The data cover 6 single layers. For each one the table gives the energy above the bulk, mean nearest-neighbour distance and band gap. We calculated them with vdW-DF-cx, using VASP.

```
crystal    energy above the bulk (J/m²)  mean nearest-neighbour distance (Å)  band gap (eV)
ZrNCl                              0.25                                 2.33           1.91
BN                                 0.39                                 1.45           4.20
SnSe2                              0.32                                 2.72           0.73
WS2                                0.38                                 2.41           1.95
GeSb2Te3S                          0.50                                 2.87           0.33
InSbSe3                            0.35                                 2.77           0.72
```

As a rule of thumb, a larger mean nearest-neighbour distance comes with a smaller band gap in this table. Some crystals do not follow it. One exception is WS2. It has a larger mean nearest-neighbour distance than ZrNCl (2.41 Å against 2.33 Å), but its band gap is larger (1.95 eV against 1.91 eV). The band gap is largest for BN and smallest for GeSb2Te3S. The values are 4.20 eV and 0.33 eV.